We calculate the mean nearest-neighbour distances of 9 crystals that contain zirconium with revTPSS, running VASP 6.6.1, and collect the results in this table. Unlike the other columns, the mean atomic mass follows from the formula rather than from the calculations.

```
crystal               mean atomic mass (u)  mean nearest-neighbour distance (Å)
ZrBeSi (P6_3/mmc)                    42.77                               2.3635
Zr3Ti2Si3 (P6_3/mcm)                 56.71                               2.6935
ZrTiO4 (P-4m2)                       33.85                               2.0025
ZrC (P6_3/mmc)                       51.62                               2.2376
ZrHfTi2Si4Ge4 (C222)                 64.03                               2.6231
Zr2Au (I4/mmm)                      126.47                               2.9630
Zr2NbCN2 (P-3m1)                     52.56                               2.2678
Zr2HfTiSe8 (R3m)                     86.71                               2.6417
ZrTe (Pnma)                         109.41                               2.8695
```

At 2.9630 Å, the mean nearest-neighbour distance of Zr2Au is the largest in the table. ZrTiO4 sits at the other end with 2.0025 Å. The data show a tendency for the mean nearest-neighbour distance to follow the mean atomic mass, so crystals with a higher mean atomic mass mostly show a larger mean nearest-neighbour distance. The tendency does not hold for ZrC and ZrBeSi. Although ZrC has a higher mean atomic mass (51.62 u, against 42.77 u for ZrBeSi), its mean nearest-neighbour distance of 2.2376 Å is smaller than the 2.3635 Å of ZrBeSi.

Whether all of these crystals can be made lies outside what these calculations show. Some are known only on paper.